Calculations with PBE in the unnamed plane-wave code give the volume per atom and density of 9 crystals of space group P6/mmm that contain oxygen, collected in the table. Unlike the other columns, the mean atomic mass comes directly from the formula, not from the calculations.

| crystal | mean atomic mass (u) | volume per atom (Å³) | density (g/cm³) |
|---|---|---|---|
| TeO4 | 38 | 12.58 | 5.06 |
| WO3 | 58 | 15.29 | 6.29 |
| Al3BiO | 61 | 22.63 | 4.49 |
| MgZr2O2 | 48 | 19.67 | 4.03 |
| BeRe2O3 | 72 | 10.68 | 11.13 |
| Zn2SnO3 | 50 | 22.41 | 3.67 |
| Sr2NbO2 | 60 | 39.98 | 2.49 |
| MgBe2Te2O | 52 | 24.36 | 3.56 |
| ZnBe2O3 | 22 | 15.68 | 2.32 |

Sr2NbO2 has the largest volume per atom in the table at 39.98 Å³, while BeRe2O3 has the smallest at 10.68 Å³. Crystals with a larger volume per atom tend to have a lower density. Al3BiO departs from this trend: its volume per atom of 22.63 Å³ exceeds the 15.68 Å³ of ZnBe2O3, yet its density of 4.49 g/cm³ is higher than the 2.32 g/cm³ of ZnBe2O3. A larger volume per atom would lower the density of Al3BiO, but its atoms weigh 61 u on average, compared with 22 u for ZnBe2O3. The heavier atoms make Al3BiO the denser of the two.